**Calculated band gap, ionisation energy and electron affinity of films with (110) faces**

The values in the table below are the band gap, ionisation energy and electron affinity of 8 films with (110) faces, calculated with PBE+D3(BJ) using VASP 6.6.1. The geometries come from an earlier relaxation with PBEsol, not from these calculations.

| crystal | crystal structure | film | band gap (eV) | ionisation energy (eV) | electron affinity (eV) |
|---|---|---|---|---|---|
| BP(110) | zinc blende | 14.4 Å | 0.3 | 5.5 | 5.1 |
| Sn2SeS3(110) | Imm2 | 5.2 Å | 1.1 | 5.7 | 4.6 |
| Na3Ag2I5(110) | – | 11 Å, Ag at the surface | 1.8 | 6.2 | 4.4 |
| InAs(110) | zinc blende | 12.9 Å | 0.6 | 4.8 | 4.2 |
| GaAs(110) | zinc blende | 16.1 Å | 0.9 | 4.9 | 4.0 |
| ZnTe(110) | zinc blende | 19.3 Å | 1.6 | 5.1 | 3.5 |
| CsI(110) | CsCl type | 6.4 Å | 3.5 | 5.0 | 1.5 |
| KHS(110) | P2_1/m | 9.5 Å | 3.2 | 4.6 | 1.4 |

Of all the crystals in the table, BP(110) has the largest electron affinity, at 5.1 eV, while KHS(110) has the smallest, at 1.4 eV. The band gap and the electron affinity broadly run against each other here, so that a larger band gap usually comes with a smaller electron affinity. Not every pair fits, though. Sn2SeS3(110) has a band gap of 1.1 eV and InAs(110) one of 0.6 eV, so Sn2SeS3(110) is the one with the larger band gap, and still its electron affinity of 4.6 eV is larger than the 4.2 eV of InAs(110).